The table below lists the calculated outward shift of the neighbours and maximum shift of a host atom of 17 point defects in crystals that contain tin. All values were obtained with PBEsol in VASP.

```
crystal	crystal structure	defect	mean outward shift of neighbours (Å)	max. shift of a host atom (Å)
Si6GeSn	Pm	Si vacancy (site 2 of 6), cell of 31 atoms	0.2	0.907
Ga4SiSnO10	Amm2	O vacancy (site 4 of 6), cell of 47 atoms	0.0	0.643
Ge7Sn	I-42m	Sn vacancy, cell of 31 atoms	-0.5	0.474
HfSn3O8	C2/m	O vacancy (site 3 of 3), cell of 35 atoms	-0.1	0.313
Sc4SnO8	C2/m	O vacancy (next to 1 Sc and 2 Sn), cell of 25 atoms	-0.1	0.291
Si3Sn	C2/m	Sn-on-Si antisite (site 2 of 3), cell of 32 atoms	0.2	0.245
SrSnO3	Imma	Sr-on-Sn antisite, cell of 30 atoms	0.2	0.230
Si4SnC5	P3m1	C-on-Si antisite (site 2 of 4), cell of 40 atoms	-0.2	0.228
HfGeSn2O8	Immm	O vacancy (next to 1 Ge and 2 Sn), cell of 23 atoms	0.0	0.193
Si5Ge6Sn	Cm	Sn-on-Si antisite (site 4 of 5), cell of 36 atoms	0.2	0.173
GeSn2Te2Se	P3m1	Sn-on-Te antisite (next to 6 Sn), cell of 24 atoms	-0.1	0.137
Hf2CoAuSn2	R3m	Hf vacancy (4-fold site), cell of 23 atoms	0.0	0.131
GeSn3O8	P2/m	Ge-on-Sn antisite (site 1 of 2), cell of 24 atoms	-0.1	0.128
Nb3Sn	Pm-3n	Sn-on-Nb antisite, cell of 32 atoms	0.1	0.104
ZrHfSn2O8	Pm	Zr-on-Sn antisite (site 1 of 2), cell of 24 atoms	0.0	0.088
Sn2PbTe2Se	P3m1	Pb-on-Sn antisite (next to 6 Te), cell of 24 atoms	0.0	0.058
Si8GeSn3	P31m	Ge-on-Si antisite (next to 1 Ge, 2 Si and 1 Sn), cell of 36 atoms	0.0	0.043
```

The maximum shift of a host atom ranges from 0.043 Å for the Ge-on-Si antisite in Si8GeSn3 up to 0.907 Å for the Si vacancy in Si6GeSn. No clear connection between the maximum shift of a host atom and the outward shift of the neighbours emerges from these values. With an almost equal maximum shift of a host atom, 0.230 Å for the Sr-on-Sn antisite in SrSnO3 and 0.228 Å for the C-on-Si antisite in Si4SnC5, the two crystals still differ clearly in their outward shift of the neighbours: 0.2 Å against -0.2 Å.